The following densities of states near the Fermi level of 10 crystals that contain aluminium were calculated with CP2K at the PBE level. The crystal structures were relaxed beforehand with LDA. The formula alone fixes the mean atomic mass, so this column is not a computed result.

| crystal | structure | DOS within 0.2 eV of the Fermi level (states/eV per atom) | mean atomic mass (u) |
|---|---|---|---|
| Al6NiRu | P-6m2 | 0.344 | 40 |
| KYAl8 | C2/m | 0.285 | 34 |
| ZrTa3AlC5 | R3m | 0.220 | 72 |
| Al2Co | Cmmm | 0.408 | 38 |
| VAlO3 | R3c | 0.616 | 25 |
| TaAl2 | Cmmm | 0.432 | 78 |
| HfAl3 | I4/mmm | 0.274 | 65 |
| AlNi2Bi | Pmn2_1 | 0.544 | 88 |
| La2AlFeO6 | Fm-3m | 0.253 | 46 |
| Al2W | Cmmm | 0.573 | 79 |

No clear link between density of states near the Fermi level and mean atomic mass appears among these crystals. The density of states near the Fermi level ranges from 0.220 states/eV per atom for ZrTa3AlC5 to 0.616 states/eV per atom for VAlO3.